The table lists the density of states near the Fermi level and work function of 14 films that contain titanium, all calculated with PW91 in GPAW. The structures used here come from an earlier relaxation with PBEsol.

| crystal | crystal structure | film | DOS within 0.2 eV of the Fermi level (states/eV per atom) | work function (eV) |
|---|---|---|---|---|
| HfTiSi2Ge2(100) | C2 | 8.7 Å | 0.46 | 4.09 |
| TiNiSi2(001) | – | 10 Å, Ti at the surface | 0.66 | 3.61 |
| Ti2CuAu(110) | P4mm | 9.0 Å | 0.85 | 4.41 |
| TiRuO4(110) | I4_1md | 9.3 Å | 0.57 | 6.51 |
| Ti3Si2C(100) | – | 10 Å, C at the surface | 0.52 | 3.01 |
| Ti7S5O2(11-20) | – | 11 Å, O at the surface | 0.51 | 3.08 |
| TiSi(100) | – | 10 Å, Si at the surface | 0.56 | 2.98 |
| TiSi2(001) | Fddd | 12.8 Å | 0.56 | 3.69 |
| Hf2TiNi3(010) | – | 15 Å, Ti at the surface | 0.92 | 4.02 |
| TiS(11-20) | – | 11 Å, S at the surface | 0.79 | 3.60 |
| ZrTiN2(11-20) | P-6m2 | 9.1 Å | 0.53 | 3.63 |
| ZrTiSi2(010) | P2_1/m | 7.4 Å | 0.60 | 3.73 |
| Ti2WSi6(100) | C2/m | 8.1 Å | 0.47 | 4.22 |
| Ti3AlSi2(100) | – | 10 Å, Al at the surface | 0.69 | 3.35 |

The highest density of states near the Fermi level belongs to Hf2TiNi3(010) (0.92 states/eV per atom), the lowest density of states near the Fermi level to HfTiSi2Ge2(100) (0.46 states/eV per atom). The work function does not follow the density of states near the Fermi level in any clear way within this set. The density of states near the Fermi level hardly separates TiRuO4(110) from TiSi2(001) (0.57 states/eV per atom against 0.56 states/eV per atom). Their work functions, 6.51 eV and 3.69 eV, differ clearly. Averaged over the 8 crystals that contain silicon, the density of states near the Fermi level is 0.57 states/eV per atom. For the remaining crystals it is 0.70 states/eV per atom.